Listed below are 9 crystals of space group R3 with their formation energy, elastic constant C12 and elastic constant C33. All values were computed with MACE-MPA-0 using MACE.

```json
[
  {"crystal": "SnSbPS6", "formation energy (eV/atom)": -0.0806, "C12 (GPa)": 46, "C33 (GPa)": 47.7},
  {"crystal": "ZnPbBi2O6", "formation energy (eV/atom)": -1.2766, "C12 (GPa)": 103, "C33 (GPa)": 91.6},
  {"crystal": "Sc3BiO6", "formation energy (eV/atom)": -3.0601, "C12 (GPa)": 124, "C33 (GPa)": 208.1},
  {"crystal": "Sc2TiInO6", "formation energy (eV/atom)": -3.0130, "C12 (GPa)": 127, "C33 (GPa)": 231.9},
  {"crystal": "LuSc3O6", "formation energy (eV/atom)": -3.7077, "C12 (GPa)": 136, "C33 (GPa)": 235.6},
  {"crystal": "Hf2ZnCdO6", "formation energy (eV/atom)": -2.7131, "C12 (GPa)": 136, "C33 (GPa)": 194.3},
  {"crystal": "Sc2TiSbO6", "formation energy (eV/atom)": -2.8753, "C12 (GPa)": 139, "C33 (GPa)": 178.7},
  {"crystal": "LiCuIr2O6", "formation energy (eV/atom)": -0.9942, "C12 (GPa)": 168, "C33 (GPa)": 165.4},
  {"crystal": "Ni3Si4Ge", "formation energy (eV/atom)": -0.0307, "C12 (GPa)": 370, "C33 (GPa)": 168.6}
]
```

Ni3Si4Ge shows the highest formation energy of the set, -0.0307 eV/atom, and LuSc3O6 the lowest, -3.7077 eV/atom. Where the elastic constant C33 is higher, the formation energy is mostly lower.

Ni3Si4Ge and ZnPbBi2O6 depart from this. Ni3Si4Ge has the higher elastic constant C33 (168.6 GPa against 91.6 GPa), yet its formation energy is higher (-0.0307 eV/atom against -1.2766 eV/atom). Crystals that contain scandium, 4 in number, show a mean formation energy of -3.1640 eV/atom, while the others show -1.0190 eV/atom.